**Table of electron affinity, minimum direct gap and ionisation energy for films that contain sulfur**

The data set covers 11 films that contain sulfur. For each of them the electron affinity, minimum direct gap and ionisation energy were calculated in CP2K with rev-vdW-DF2, and the results are listed in the table. The calculations start from crystal structures that had previously been relaxed with PBEsol.

\begin{tabular}{lrrrrr}
\hline
crystal & crystal structure & film & electron affinity (eV) & minimum direct gap (eV) & ionisation energy (eV) \\
\hline
CsCSN(100) & Pnma & 7.9 Å & 1.6 & 3.8 & 5.307 \\
Pb3SeS2(11-20) & P-3m1 & 8.4 Å & 3.4 & 1.2 & 4.593 \\
ZnCd2SeS2(100) & I-4m2 & 4.1 Å & 3.8 & 1.9 & 5.733 \\
Cd5TeSe2S2(100) & Imm2 & 8.6 Å & 4.3 & 1.5 & 5.816 \\
Zn3Hg2S5(11-20) & R3m & 5.9 Å & 4.3 & 1.8 & 6.109 \\
GeS2(110) & I-42d & 7.9 Å & 4.5 & 1.9 & 6.333 \\
PdSeS(010) & Pca2\_1 & 5.9 Å & 4.5 & 1.0 & 5.389 \\
GaInS2(100) & Pmn2\_1 & 7.5 Å & 4.5 & 1.4 & 5.883 \\
Ga2SeS2(010) & Cc & 13.1 Å & 4.8 & 1.4 & 6.096 \\
HfSnS4(110) & Imma & 7.7 Å & 5.5 & 0.9 & 6.373 \\
TaInSe2S2(001) & P2\_1/c & 12.7 Å & 5.7 & 0.5 & 5.932 \\
\hline
\end{tabular}

As a rule, though not without exceptions, the crystals whose electron affinity is larger are also those whose ionisation energy is higher. An example that runs the other way is TaInSe2S2(001), whose electron affinity of 5.7 eV is larger than the 4.5 eV of GeS2(110), while its ionisation energy, 5.932 eV, is lower than the 6.333 eV found for GeS2(110). The crystals PdSeS(010) and Zn3Hg2S5(11-20) likewise depart from the tendency. Although PdSeS(010) has the larger electron affinity of the two, 4.5 eV against 4.3 eV for Zn3Hg2S5(11-20), it shows the lower ionisation energy, 5.389 eV against 6.109 eV. Among the crystals listed, the highest ionisation energy belongs to HfSnS4(110) (6.373 eV) and the lowest ionisation energy to Pb3SeS2(11-20) (4.593 eV).